**Mean nearest-neighbour distance, surface energy and ionisation energy of films that contain silicon from calculation**

Collected here are the mean nearest-neighbour distance, surface energy and ionisation energy of 9 films that contain silicon. None of the values is taken from experiment, since each was obtained in an r2SCAN calculation with the unnamed code.

```
crystal        crystal structure    film  mean nearest-neighbour distance (Å)  surface energy (J/m²)  ionisation energy (eV)
HfSi4C5(100)                 I-4  14.1 Å                               1.8800                  3.796                   5.197
TiSi(100)                   Pnma   6.5 Å                               2.4355                  2.425                   2.960
SiO2(010)                 Pna2_1  14.2 Å                               1.5932                  2.161                   8.265
SiGeSnN4(010)             P2_1/m   6.3 Å                               1.7552                  1.972                   6.117
Cd2SiO4(010)                Pbam  14.6 Å                               1.9164                  1.484                   5.296
SiGeO4(010)               P2_1/c   8.7 Å                               1.7576                  1.225                   8.856
SiSn2C(11-20)                R3m   3.8 Å                               2.0544                  0.568                   4.608
CdSiBi2(110)               I-42d   6.9 Å                               2.7113                  0.375                   4.501
Cu2SiS3(100)              Cmc2_1  16.2 Å                               2.1627                  0.264                   5.201
```

The calculated ionisation energy reaches its largest value for SiGeO4(010), namely 8.856 eV, and its smallest for TiSi(100), namely 2.960 eV. As a rule, though not without exceptions, the crystals with a higher ionisation energy are those with a smaller mean nearest-neighbour distance. Not all crystals follow the trend, as Cd2SiO4(010) and HfSi4C5(100) show. The ionisation energy is higher for Cd2SiO4(010) (5.296 eV versus 5.197 eV), but the mean nearest-neighbour distance of Cd2SiO4(010), 1.9164 Å, is larger than that of HfSi4C5(100), 1.8800 Å. Averaged over the 3 crystals that contain oxygen, the ionisation energy comes to 7.472 eV, compared with 4.764 eV for the others.